For this exercise we calculated the band gap and density of 20 crystals that contain selenium with r2SCAN+D3(BJ), using the unnamed plane-wave code, and collected the results in the table.

| crystal | structure | band gap (eV) | density (g/cm³) |
|---|---|---|---|
| VSe2 | P6_3/mmc | 0.17 | 5.669 |
| Li2Se | antifluorite | 3.45 | 2.971 |
| NbW2MoSe8 | Pmm2 | 0.00 | 7.909 |
| Pd4SeS7 | P3m1 | 0.00 | 5.705 |
| Nb2PdSe2S4 | C2/m | 0.00 | 5.304 |
| W2Se3S | P3m1 | 1.05 | 8.883 |
| GaSe | R3m | 1.46 | 5.032 |
| AlInSe2 | Cm | 1.85 | 4.719 |
| KNaSe | half-Heusler | 2.62 | 2.479 |
| V2Se | P4/nmm | 0.00 | 6.478 |
| ZrTaSn2Se8 | P2/m | 0.00 | 6.147 |
| Sn4Se5S3 | Cm | 1.07 | 5.322 |
| Te2Se | C2 | 0.57 | 5.880 |
| Hf2SeS3 | P-3m1 | 1.06 | 6.363 |
| MoSeS | Pnma | 1.01 | 5.931 |
| Sn2SeS3 | C2/m | 1.18 | 4.762 |
| Ta2PdSe5 | Cmcm | 0.00 | 7.826 |
| MgSe | rock salt | 2.51 | 4.274 |
| MgZnCd2Se4 | I-4 | 1.79 | 5.013 |
| Sc2TeSe | P3m1 | 0.00 | 4.997 |

Compare the band gap with the density: where the first is larger, the second is usually lower. A counterexample is found in Hf2SeS3 and Sc2TeSe: 1.06 eV against 0.00 eV in band gap, so Hf2SeS3 has the larger band gap, but 6.363 g/cm³ against 4.997 g/cm³ in density, so its density is higher.